### Calculated longitudinal speed of sound, band gap and Poisson's ratio for crystals of space group Pm

Calculated with PBEsol in the unnamed plane-wave code, the longitudinal speed of sound, band gap and Poisson's ratio of 9 crystals of space group Pm are listed here.

<table>
<tr><th>crystal</th><th>longitudinal speed of sound (km/s)</th><th>band gap (eV)</th><th>Poisson's ratio</th></tr>
<tr><td>Ta2VCN2</td><td>6.573</td><td>0.000</td><td>0.269</td></tr>
<tr><td>Al2Cu2S3O</td><td>5.822</td><td>0.685</td><td>0.326</td></tr>
<tr><td>TaNbMo2As8</td><td>5.610</td><td>0.000</td><td>0.243</td></tr>
<tr><td>AlGaIn2P4</td><td>5.554</td><td>1.120</td><td>0.282</td></tr>
<tr><td>GaIn3P4</td><td>5.014</td><td>0.633</td><td>0.284</td></tr>
<tr><td>Al3InSb3As</td><td>4.457</td><td>0.197</td><td>0.278</td></tr>
<tr><td>Li4Cd2GeSnS8</td><td>4.249</td><td>2.067</td><td>0.329</td></tr>
<tr><td>Ca4Cl5F3</td><td>4.216</td><td>4.756</td><td>0.317</td></tr>
<tr><td>La2Br5Cl</td><td>3.281</td><td>3.185</td><td>0.278</td></tr>
</table>

Where the longitudinal speed of sound is higher, the band gap is mostly smaller. An exception is Al2Cu2S3O. Its longitudinal speed of sound, 5.822 km/s, is higher than that of Al3InSb3As, 4.457 km/s, but its band gap, 0.685 eV, is larger than the 0.197 eV of Al3InSb3As. For Li4Cd2GeSnS8 and Ca4Cl5F3 the longitudinal speeds of sound are nearly equal, 4.249 km/s and 4.216 km/s, while the band gaps differ clearly, 2.067 eV and 4.756 eV.